## Table of c-axis Drude plasma energy, electron mean free path at 300 K and transverse speed of sound for crystals of space group I4/mmm

Listed below are 17 crystals of space group I4/mmm. For each, the c-axis Drude plasma energy, electron mean free path at 300 K and transverse speed of sound were obtained by calculation with PBEsol in the unnamed plane-wave code.

```
crystal   c-axis Drude plasma energy (eV)  electron mean free path at 300 K (nm)  transverse speed of sound (km/s)
InCuPd2                             8.454                                  33.55                              2.21
Ta2Mo3                              6.678                                  16.73                              2.83
NbMo2                               6.950                                  17.87                              3.26
HfTi2N3                             3.777                                   3.63                              4.59
NiCu2Pt                             5.214                                  12.79                              2.17
WGe2                                4.161                                   8.05                              3.46
HfTi2CN2                            6.511                                   3.70                              4.83
InNi3                               4.993                                  11.65                              2.43
PtRhIr2                             8.520                                   6.16                              3.00
LuAu2                               5.087                                  20.33                              1.74
ZrCo2Si2                            5.563                                  10.86                              4.21
Zr3C2N                              5.242                                   9.99                              5.13
TiH2                                3.310                                   7.40                              2.54
Nb2W3                               6.768                                  17.21                              2.66
Ag3Pt                               6.694                                  46.80                              1.81
InNi2Cu                             7.417                                  23.10                              2.51
Ti2NbCN2                            4.265                                   5.04                              5.68
```

A longer electron mean free path at 300 K goes, as a rule, with a lower transverse speed of sound. A counterexample is provided by NbMo2 and InNi3. The electron mean free path at 300 K is 17.87 nm for NbMo2 and 11.65 nm for InNi3, so that of NbMo2 is longer. The transverse speed of sound is 3.26 km/s for NbMo2 and 2.43 km/s for InNi3, so that of NbMo2 is higher.